**Ionisation energy and band gap for a set of films that contain oxygen**

The following table summarises the ionisation energy and band gap obtained so far for 10 films that contain oxygen. Every value comes from a calculation with vdW-DF2, run in SIESTA. The geometries entering these calculations come from an earlier relaxation with PBEsol.

\begin{tabular}{lrrrr}
\hline
crystal & crystal structure & film & ionisation energy (eV) & band gap (eV) \\
\hline
Sc2O3(0001) & R-3c & 7.1 Å & 8.636 & 4.81 \\
YTaO4(010) & P2/c & 16.3 Å & 7.767 & 4.07 \\
LuVO4(001) & I4\_1/a & 11.0 Å & 7.640 & 2.53 \\
Mg2TiSiO6(100) & – & 10 Å, Ti at the surface & 7.029 & 3.03 \\
ZrHfO4(001) & P2\_1/c & 5.4 Å & 6.870 & 3.35 \\
In2O3(001) & C2/m & 19.8 Å & 6.749 & 0.68 \\
Mg2SiSnO6(100) & – & 10 Å, Sn at the surface & 6.707 & 2.33 \\
CdSnO3(0001) & R-3 & 20.0 Å & 6.614 & 1.34 \\
Pb2O3(010) & Cmcm & 5.5 Å & 5.554 & 1.61 \\
Ba3In2O6(101) & I4/mmm & 12.4 Å & 4.508 & 0.98 \\
\hline
\end{tabular}

Looking across the table, the ionisation energy and the band gap mostly move together, so that a higher ionisation energy usually comes with a larger band gap. This tendency does not hold everywhere. In2O3(001) has a higher ionisation energy than Pb2O3(010) (6.749 eV against 5.554 eV), yet its band gap of 0.68 eV is smaller than the 1.61 eV of Pb2O3(010).

Of all the entries, Sc2O3(0001) shows the largest band gap, namely 4.81 eV, and In2O3(001) the smallest, namely 0.68 eV. Although the ionisation energy of ZrHfO4(001) (6.870 eV) is very close to that of In2O3(001) (6.749 eV), the two differ clearly in band gap, with 3.35 eV against 0.68 eV.